This table covers 10 films that contain aluminium. For each one it gives the electron affinity and minimum direct gap. We calculated these with LDA, using Quantum ESPRESSO 7.5. Before these calculations, the structures had been relaxed with a different method, PBEsol.

| crystal | crystal structure | film | electron affinity (eV) | minimum direct gap (eV) |
|---|---|---|---|---|
| Al5As3P2(100) | I-4m2 | 5.9 Å | 5.36 | 0.488 |
| AlInSbP(11-20) | R3m | 8.4 Å | 4.28 | 1.002 |
| AlBAsN(010) | Cm | 5.3 Å | 4.15 | 1.283 |
| InAlSb2(11-20) | R3m | 4.5 Å | 4.00 | 1.328 |
| Al4GaP5(11-20) | R3m | 7.7 Å | 4.62 | 1.472 |
| ScAlSi2O7(001) | – | 9 Å, Sc at the surface | 1.21 | 2.452 |
| ScAlMgO4(11-20) | R3m | 8.1 Å | 2.36 | 3.643 |
| AlGaSi2O7(001) | – | 9 Å, Ga at the surface | 3.10 | 3.989 |
| Al2Si2O7(001) | – | 9 Å, Al at the surface | 2.53 | 4.792 |
| Al2O3(0001) | R-3c | 6.5 Å | 2.37 | 5.095 |

- In most cases, a larger electron affinity goes with a smaller minimum direct gap. There may be exceptions.
- Al2Si2O7(001) does not fit the trend when compared with ScAlSi2O7(001). It has the larger electron affinity of the two (2.53 eV and 1.21 eV). However, its minimum direct gap is larger (4.792 eV and 2.452 eV).
- Al4GaP5(11-20) and AlBAsN(010) do not follow the trend either. The minimum direct gap of Al4GaP5(11-20) (1.472 eV) is larger than the minimum direct gap of AlBAsN(010) (1.283 eV). This is even though the electron affinity of Al4GaP5(11-20) (4.62 eV) is larger than that of AlBAsN(010) (4.15 eV).
- Of all the crystals, Al5As3P2(100) has the largest electron affinity (5.36 eV). ScAlSi2O7(001) has the smallest electron affinity (1.21 eV).
- 5 crystals in the table contain oxygen. Their mean electron affinity is 2.31 eV. The other crystals have a mean electron affinity of 4.48 eV.